In the table, 19 films with (11-20) faces are listed together with their minimum direct gap, mean nearest-neighbour distance and electron affinity, obtained from r2SCAN calculations performed in the unnamed plane-wave code.

```
crystal            crystal structure                     film  minimum direct gap (eV)  mean nearest-neighbour distance (Å)  electron affinity (eV)
Si3Ge2SnC2(11-20)               P3m1                    3.6 Å                     1.18                                2.015                   3.970
In3P2N(11-20)                   P3m1                    5.9 Å                     0.96                                2.321                   4.428
Si2GeC(11-20)                   P3m1                    8.6 Å                     0.32                                2.048                   4.533
Hg2Pb3Te5(11-20)                   –  11 Å, Hg at the surface                     0.87                                3.021                   4.381
AlInBiAs(11-20)                  R3m                   11.2 Å                     0.71                                2.566                   4.071
LaY3O6(11-20)                   P3m1                    7.4 Å                     3.35                                2.198                   1.116
InGaZnO4(11-20)                  R3m                    5.0 Å                     1.62                                1.930                   4.382
Ga2CO(11-20)                     R3m                    8.2 Å                     0.40                                1.900                   4.514
Al4GaAsP4(11-20)                 R3m                    3.9 Å                     2.57                                2.296                   3.648
RbSrCO3F(11-20)                P-6m2                    7.9 Å                     4.18                                1.841                   1.313
Ca2BrCl3(11-20)                P-6m2                   11.8 Å                     4.74                                2.664                   1.774
KBrO3(11-20)                       –   12 Å, O at the surface                     4.57                                1.883                   2.187
AlInSbN(11-20)                  P3m1                    3.9 Å                     1.87                                2.061                   3.472
InN(11-20)                  wurtzite                    3.6 Å                     1.46                                2.054                   4.294
MgZnO2(11-20)                   P3m1                    6.5 Å                     2.75                                1.904                   3.158
MgZn4Te5(11-20)                  R3m                    6.5 Å                     2.36                                2.615                   3.490
LiSbO3(11-20)                    R-3                    5.2 Å                     2.58                                1.936                   4.696
NaLiCl2(11-20)                  R-3m                   11.3 Å                     5.56                                2.500                   1.217
GaAlN2(11-20)                   P3m1                    7.9 Å                     2.60                                1.855                   3.260
```

The minimum direct gaps roughly run against the electron affinities, with the smaller minimum direct gaps found mostly among the crystals of larger electron affinity. This does not hold for LiSbO3(11-20) compared with AlInBiAs(11-20). With a larger electron affinity, 4.696 eV versus 4.071 eV, LiSbO3(11-20) nonetheless has a larger minimum direct gap, 2.58 eV versus 0.71 eV. The smallest minimum direct gap was calculated for Si2GeC(11-20), 0.32 eV, whereas NaLiCl2(11-20) reaches the largest minimum direct gap in the set, 5.56 eV. Averaged over the 5 crystals that contain indium, the minimum direct gap is 1.32 eV. For the remaining crystals the mean is 2.72 eV.